## Computed formation energy, density, density of states near the Fermi level and Fermi velocity for crystals that contain aluminium

The table below lists the formation energy, density, density of states near the Fermi level and Fermi velocity of 9 crystals that contain aluminium, calculated with PBEsol in VASP 6.6.1.

```
crystal                formation energy (eV/atom)  density (g/cm³)  DOS within 0.2 eV of the Fermi level (states/eV per atom)  mean Fermi velocity (×10⁵ m/s)
AlCuAg (half-Heusler)                      0.1012             6.65                                                        0.4                           11.41
MnAl2W (P4/mmm)                           −0.0303             8.67                                                        0.6                            3.65
TaAl2W (P4/mmm)                           −0.0415            11.04                                                        0.6                            4.81
AlCuAg (R3m)                              −0.0478             7.57                                                        0.3                            9.01
Ta2AlCu (P4/mmm)                          −0.0585            12.14                                                        0.8                            3.54
AlFe2W (Heusler)                          −0.2524            11.01                                                        0.8                            1.90
Ti2AlW (P4/mmm)                           −0.2887             8.07                                                        0.6                            3.88
NbAlNiRu (P4mm)                           −0.4156             8.46                                                        0.9                            3.29
TiAlRu (I4mm)                             −0.5880             6.74                                                        1.0                            1.89
```

As a rule, the higher the density of states near the Fermi level, the lower the formation energy, though not without exceptions. Not every pair follows this. For MnAl2W and AlCuAg (R3m) the density of states near the Fermi level is 0.6 states/eV per atom and 0.3 states/eV per atom, and the formation energy is −0.0303 eV/atom and −0.0478 eV/atom, so MnAl2W has the higher density of states near the Fermi level but the higher formation energy. Start with the extremes: the formation energy is highest for AlCuAg (half-Heusler), at 0.1012 eV/atom, and lowest for TiAlRu, at −0.5880 eV/atom.